Here we compare 11 point defects in crystals that contain molybdenum by their defect formation energy and gap between filled and empty levels. All values come from calculations with r2SCAN+rVV10 in the unnamed plane-wave code.

| crystal | crystal structure | defect | defect formation energy (eV) | gap between filled and empty levels (eV) |
|---|---|---|---|---|
| Ba3SrMo4O16 | P1 | O vacancy (site 16 of 16), cell of 23 atoms | 5.397 | 1.601 |
| W2Mo2Te5Se2S | Cm | Te vacancy (site 5 of 5), cell of 23 atoms | 2.459 | 0.412 |
| WMoSe2S2 | P3m1 | Se vacancy (site 1 of 4), cell of 35 atoms | 2.919 | 0.327 |
| Mo4Te4Se3S | P3m1 | Te-on-Se antisite (site 2 of 3), cell of 48 atoms | 0.605 | 0.241 |
| W2Mo2TeSe7 | Cm | Mo-on-Se antisite (site 1 of 7), cell of 24 atoms | 5.086 | 0.155 |
| WMo3Te5S3 | Cm | Mo vacancy (site 1 of 3), cell of 23 atoms | 3.953 | 0.105 |
| WMo2Te4Se2 | P-6m2 | H interstitial, cell of 37 atoms | 0.652 | 0.000 |
| WMoSe4 | P-6m2 | F interstitial, cell of 25 atoms | −0.049 | 0.000 |
| W3MoTe4Se4 | Pm | Te vacancy (site 2 of 4), cell of 23 atoms | 2.932 | 0.000 |
| WMoTe3S | P3m1 | Mo vacancy, cell of 23 atoms | 3.946 | 0.000 |
| Mo2Te3Se | P3m1 | Te vacancy (site 3 of 3), cell of 23 atoms | 2.974 | 0.000 |

Across the table, the defect formation energy and the gap between filled and empty levels vary without any evident connection.